This table contains 10 point defects in crystals that contain platinum and their maximum shift of a host atom and defect formation energy, each calculated with MACE-MPA-0+D3(BJ) in MACE 0.3.16.

```
crystal     crystal structure                                                             defect  max. shift of a host atom (Å)  defect formation energy (eV)
Pt2SnSe3S3               P3m1                                  Sn interstitial, cell of 37 atoms                          0.413                           0.4
Rb2PtI6                 Fm-3m                                 I-on-Pt antisite, cell of 36 atoms                          0.376                           1.6
PtSnSe2S2                P3m1                   Sn-on-S antisite (site 1 of 2), cell of 24 atoms                          0.157                           1.7
TiPtSn           half-Heusler                                Pt-on-Sn antisite, cell of 24 atoms                          0.061                           1.8
TiPtSi                   Pnma                                Pt-on-Ti antisite, cell of 24 atoms                          0.060                           1.8
Hf2Pt2SeS7                 Cm                          S vacancy (site 3 of 7), cell of 23 atoms                          0.564                           2.0
HfPtS4                   C2/m                                       Pt vacancy, cell of 35 atoms                          0.324                           2.8
Ti2Pt2SiGe                R3m  Ti-on-Pt antisite (next to 3 Ge, 1 Si and 4 Ti), cell of 24 atoms                          0.037                           3.5
PtSnS4                   P3m1                                       Pt vacancy, cell of 23 atoms                          0.885                           3.9
HfPtSnSe6                P3m1                                       Hf vacancy, cell of 35 atoms                          0.333                           6.3
```

The defect formation energy and the maximum shift of a host atom show no clear relation in this table. Averaged over the 3 crystals that contain hafnium, the defect formation energy is 3.7 eV, against 2.1 eV for the rest. The defects considered are neutral. Their energies are given relative to the pure elements as the source and sink of atoms.